Single layers compared by effective hole mass, effective electron mass and band gap

Here we compare 12 single layers. For each one the table gives the effective hole mass, effective electron mass and band gap. The values come from LDA calculations in PySCF 2.15.1. Before these calculations we relax all structures with PBE+D3(BJ).

| crystal | hole mass (mₑ) | electron mass (mₑ) | band gap (eV) |
|---|---|---|---|
| GaInSe3 | 0.4 | 0.14 | 0.30 |
| GeSn3Se8 | 0.3 | 0.34 | 0.35 |
| As2Se3 | 0.4 | 0.12 | 0.71 |
| BiSbTe3 | 0.4 | 0.09 | 0.78 |
| Sn3Se4S2 | 0.7 | 0.32 | 0.80 |
| Sb2TeSeS | 0.6 | 0.10 | 0.91 |
| HfS3 | 0.5 | 0.38 | 0.97 |
| PtSnS4 | 0.5 | 0.51 | 1.26 |
| Bi2S3 | 0.6 | 0.28 | 1.31 |
| SnS2 | 0.4 | 0.36 | 1.43 |
| AuI | 0.4 | 1.21 | 1.65 |
| CdI2 | 0.7 | 0.46 | 2.32 |

The effective electron mass of AuI is 1.21 mₑ. This is the largest value here. The smallest value belongs to BiSbTe3, at 0.09 mₑ. As a rule, a larger band gap comes with a larger effective electron mass. The rule is a tendency, not a law.

GeSn3Se8 has a band gap of 0.35 eV and an effective electron mass of 0.34 mₑ. Sb2TeSeS has a larger band gap, 0.91 eV. Its effective electron mass, 0.10 mₑ, is nonetheless smaller. This pair goes against the trend. We see the same break with BiSbTe3 and GaInSe3. For BiSbTe3, the band gap is 0.78 eV and the effective electron mass is 0.09 mₑ. For GaInSe3, the band gap is 0.30 eV and the effective electron mass is 0.14 mₑ. So BiSbTe3 has the larger band gap, yet its effective electron mass is smaller. The 5 crystals that contain selenium have a mean effective electron mass of 0.20 mₑ. The others have a mean of 0.47 mₑ.